Listed here are the elastic constant C33, mean nearest-neighbour distance and shear modulus of 16 crystals that contain mercury, as obtained from PET-OMAD-S calculations run in UPET 0.3.1.

```
crystal,structure,C33 (GPa),mean nearest-neighbour distance (Å),shear modulus (GPa)
HgTe,P3_121,52,2.7412,13.1
Zn3HgSe4,P3m1,114,2.4633,22.6
Cu2HgGeTe4,I-42m,64,2.5941,18.1
HgPb2TeS2,P3m1,22,2.7312,5.7
Hg5Se4S,I-4m2,60,2.6240,13.6
HgCdTe2,P3m1,66,2.8158,11.7
HgSiN2,R3m,372,1.8508,57.3
Cd5HgSeS5,P3m1,91,2.5363,15.5
Hg4Te2SeS,P3m1,78,2.6751,12.0
Hg2AsI,R3m,36,2.6658,6.6
MgHg2SeS2,P3m1,79,2.5124,13.7
Rb4HgP2,R-3m,37,2.9716,6.7
Hg8SeS7,P3m1,88,2.5477,13.4
ZnHgSnSe4,I-4,48,2.4953,16.4
ZnHgSeS,P3m1,117,2.4416,20.6
ZnHgS2,P4/mmm,133,2.6200,32.8
```

There is a tendency for the shear modulus to be lower when the mean nearest-neighbour distance is larger. One exception is ZnHgS2. Its mean nearest-neighbour distance is larger than that of MgHg2SeS2 (2.6200 Å against 2.5124 Å), and still its shear modulus, at 32.8 GPa, is higher than that of MgHg2SeS2, at 13.7 GPa. Likewise, HgTe does not follow the tendency when set beside Hg2AsI. Although HgTe has a larger mean nearest-neighbour distance than Hg2AsI (2.7412 Å and 2.6658 Å), its shear modulus is higher, at 13.1 GPa against 6.6 GPa for Hg2AsI.